For this table we took 16 crystals that contain tin and ran r2SCAN calculations in VASP to get their mean nearest-neighbour distance, formation energy and density. We did not compute the mean atomic mass. We just read it off the chemical formula.

\begin{tabular}{lrrrrr}
\hline
crystal & structure & mean nearest-neighbour distance (Å) & formation energy (eV/atom) & mean atomic mass (u) & density (g/cm³) \\
\hline
CoAu2Sn & Heusler & 2.8392 & 0.214 & 142.9 & 13.47 \\
Au2SnBi & P-6m2 & 2.8506 & -0.061 & 180.4 & 12.21 \\
CuAg11Sn4 & Fmm2 & 2.9059 & 0.036 & 107.8 & 9.69 \\
CuSn4 & Ccce & 2.7773 & 0.129 & 107.7 & 7.44 \\
Zr10AlIn6Sn & P-31m & 2.9072 & -0.422 & 97.0 & 7.26 \\
SnPb3Te2S2 & P4/mmm & 3.1026 & -0.424 & 132.5 & 7.18 \\
HgSnTeS & Pmm2 & 2.7461 & -0.180 & 119.7 & 7.02 \\
Ba2TiSnO6 & Fm-3m & 2.1727 & -2.957 & 53.7 & 6.64 \\
Cd2SnSe2S & I4mm & 2.7339 & -0.557 & 88.9 & 6.26 \\
SnC3 & P-4m2 & 1.8080 & 1.473 & 38.7 & 6.22 \\
SiSnPb & P3m1 & 2.6659 & 0.250 & 118.0 & 6.12 \\
Ge2Sn2TeSe3 & P4/mmm & 2.9536 & -0.187 & 93.4 & 5.96 \\
CdCu2SnTeSe3 & Ama2 & 2.4938 & -0.393 & 90.3 & 5.77 \\
Si2Ge3SnC6 & Cm & 1.9306 & 0.221 & 38.7 & 5.34 \\
Si3Sn & C2/m & 2.4049 & 0.098 & 50.7 & 3.62 \\
Si5Sn & P2/m & 2.3930 & 0.091 & 43.2 & 3.23 \\
\hline
\end{tabular}

The largest mean nearest-neighbour distance in the table belonged to SnPb3Te2S2 (3.1026 Å), and the smallest mean nearest-neighbour distance belonged to SnC3 (1.8080 Å). There was a rough trend: a larger mean nearest-neighbour distance tended to come with a higher mean atomic mass. One exception was Ge2Sn2TeSe3 against HgSnTeS. Ge2Sn2TeSe3 had the larger mean nearest-neighbour distance (2.9536 Å against 2.7461 Å), yet its mean atomic mass was lower, 93.4 u against 119.7 u.